### Computed volume per atom and lattice parameter c for a set of crystals of space group I4/mmm that contain germanium

For 9 crystals of space group I4/mmm that contain germanium, the volume per atom and lattice parameter c were calculated with CHGNet 0.3.0 using the chgnet package. The results are given in the table below. The values of mean atomic mass were taken from the formulas and were not part of the computed results.

```
crystal   volume per atom (Å³)  mean atomic mass (u)  c (Å)
SrNi2Ge2                  17.8                    70  10.13
MoGe2                     15.5                    80   8.31
WGe2                      15.5                   110   8.33
CaMn2Ge2                  17.5                    59  10.95
Ba2GeO4                   15.5                    59  13.27
LaCo2Ge2                  17.2                    80  10.33
Ca2GeO4                   12.1                    31  11.83
YNi2Ge2                   16.2                    70   9.93
LaNi2Ge2                  17.5                    80   9.89
```

Within this table, the mean atomic mass could not be predicted from the volume per atom.